## Debye temperature and mean nearest-neighbour distance for a set of crystals of two elements

The table below gives the Debye temperature and mean nearest-neighbour distance of 8 crystals of two elements, calculated with PBE in VASP.

```
crystal             elastic Debye temperature (K)  mean nearest-neighbour distance (Å)
CdSe (zinc blende)                          179.7                                 2.69
SrMg (CsCl type)                            214.4                                 3.63
ZnTe (P6_222)                               229.1                                 2.72
NiAg3 (Cmmm)                                250.1                                 2.82
SrGa3 (Cu3Au type)                          257.8                                 3.20
CaLi (CsCl type)                            279.0                                 3.44
TaAl (Cmmm)                                 326.3                                 2.83
Fe3Co (Fm-3m)                               500.5                                 2.46
```

The mean nearest-neighbour distance is largest for SrMg and smallest for Fe3Co, at 3.63 Å and 2.46 Å. Across these crystals, the Debye temperature and the mean nearest-neighbour distance vary without any clear relation to each other.